Table of c-axis phonon-limited resistivities at 300 K for crystals of two elements

This table reports the c-axis phonon-limited resistivities at 300 K of 9 crystals of two elements, calculated with PBEsol using the unnamed code. The column of mean atomic masses is derived from the formulas rather than computed.

```
crystal	c-axis phonon-limited resistivity at 300 K (μΩ cm)	mean atomic mass (u)
IrRu5 (P-6m2)	7.1	116.26
Cu3Sn (I4/mmm)	6.2	77.34
In3Au2 (P-3m1)	18.6	147.68
Pt3Rh (P4/mmm)	10.6	172.04
W2Mo (CdI2 type)	5.2	154.54
CsAu2 (P6/mmm)	285.0	175.62
NbS (NiAs type)	33.3	62.48
Ag3Pt (P6_3/mmc)	2.3	129.67
InAg3 (I4/mmm)	5.0	109.61
```

At the upper end of the range of c-axis phonon-limited resistivity at 300 K lies CsAu2 with 285.0 μΩ cm, and at the lower end Ag3Pt with 2.3 μΩ cm. No clear relation between the c-axis phonon-limited resistivity at 300 K and the mean atomic mass is apparent in this table.